Calculated lattice parameter c, volume per atom and density of states near the Fermi level of crystals of space group P-62m that contain iridium

This memo covers 14 crystals of space group P-62m that contain iridium. Their lattice parameter c, volume per atom and density of states near the Fermi level were calculated with the unnamed code using r2SCAN, and the results are tabulated below.

```
crystal      c (Å)  volume per atom (Å³)  DOS within 0.2 eV of the Fermi level (states/eV per atom)
ThIrPb        4.13                 23.56                                                        0.2
ThInIr        4.04                 22.71                                                        0.6
ThCdIr        4.05                 22.36                                                        0.7
ThAlIr        4.16                 20.65                                                        0.5
ThGaIr        4.09                 20.55                                                        0.6
ThZnIr        3.99                 20.44                                                        0.6
ScIrSb        4.27                 18.96                                                        0.5
Ti3In3Ir2     3.03                 17.66                                                        0.3
Sc3Al3Ga2Ir   4.12                 17.56                                                        0.3
Zr3Al3PdIr2   3.47                 17.40                                                        0.4
HfIrSi        3.95                 15.63                                                        0.4
Al2Ir         2.97                 14.43                                                        0.2
TiIrSi        3.81                 14.43                                                        0.6
PdIrSi        3.74                 14.15                                                        0.6
```

For volume per atom, the extremes are ThIrPb at 23.56 Å³ and PdIrSi at 14.15 Å³, the former being the largest and the latter the smallest in the table. The data suggest that the volume per atom is generally larger for crystals with a larger lattice parameter c. This does not hold for every pair. ScIrSb has the larger lattice parameter c (4.27 Å against 4.04 Å for ThInIr), yet its volume per atom is smaller: 18.96 Å³ against 22.71 Å³. Averaged over the 6 crystals that contain thorium, the volume per atom is 21.71 Å³. For the others the mean is 16.28 Å³. ThIrPb and Sc3Al3Ga2Ir have nearly the same lattice parameter c (4.13 Å and 4.12 Å) but clearly different volumes per atom (23.56 Å³ and 17.56 Å³). Down one group of the periodic table, the volume per atom does not follow a single trend: ThAlIr 20.65 Å³, ThGaIr 20.55 Å³, ThInIr 22.71 Å³.